### Computed effective electron mass, effective hole mass, band gap and formation energy across crystals of space group Pm that contain oxygen

Calculations with PBEsol in VASP 6.6.1 give the effective electron mass, effective hole mass, band gap and formation energy of 10 crystals of space group Pm that contain oxygen, collected in the table below.

```
crystal,electron mass (mₑ),hole mass (mₑ),band gap (eV),formation energy (eV/atom)
TiSn2Pb3O9,0.44,0.813,1.72,-1.7894
LaLuAl2O6,0.49,1.649,2.14,-3.1458
Na2TeH2O,0.44,1.058,1.39,-0.8522
CdPbS2O6,1.09,1.587,2.52,-1.3022
CdSiH2O4,0.33,1.264,2.22,-1.6834
HfTiSiGeO8,0.96,1.688,1.83,-2.7710
Si2GeSnO8,0.33,1.370,2.28,-2.2036
TiSi2SnO8,1.10,1.536,1.59,-2.5420
HfSiGeSnO8,0.32,1.714,1.97,-2.4057
Mg2Ge3Sn3O8,0.43,3.094,0.82,-1.5670
```

Looking at effective electron mass alone, TiSi2SnO8 leads with 1.10 mₑ, and HfSiGeSnO8 trails with 0.32 mₑ. As for formation energy and effective electron mass, the table gives no sign that one tracks the other.